### Densities of states near the Fermi level for a set of crystals that contain germanium

Below are calculated values of densities of states near the Fermi level for 7 crystals that contain germanium. The calculations used PBE in SIESTA 5.4.2. PBEsol was used for the preceding structure relaxation. Unlike the other columns, the mean atomic mass follows directly from the formula.

| crystal | mean atomic mass (u) | DOS within 0.2 eV of the Fermi level (states/eV per atom) |
|---|---|---|
| Si2GeC (Cm) | 35.20 | 0.1 |
| WSiGe (I4mm) | 94.85 | 0.2 |
| CoPtSiGe (Pm) | 88.68 | 0.3 |
| NiPd2SiGe2 (P-4m2) | 74.15 | 0.3 |
| TaSi2Ge2C (P3m1) | 65.73 | 0.3 |
| Sc2CuGeN4 (P-6m2) | 35.26 | 0.4 |
| Cr3Ge (Cu3Au type) | 57.15 | 1.4 |

The density of states near the Fermi level is highest for Cr3Ge, with 1.4 states/eV per atom. It is lowest for Si2GeC, with 0.1 states/eV per atom. These data show no clear trend of density of states near the Fermi level with mean atomic mass.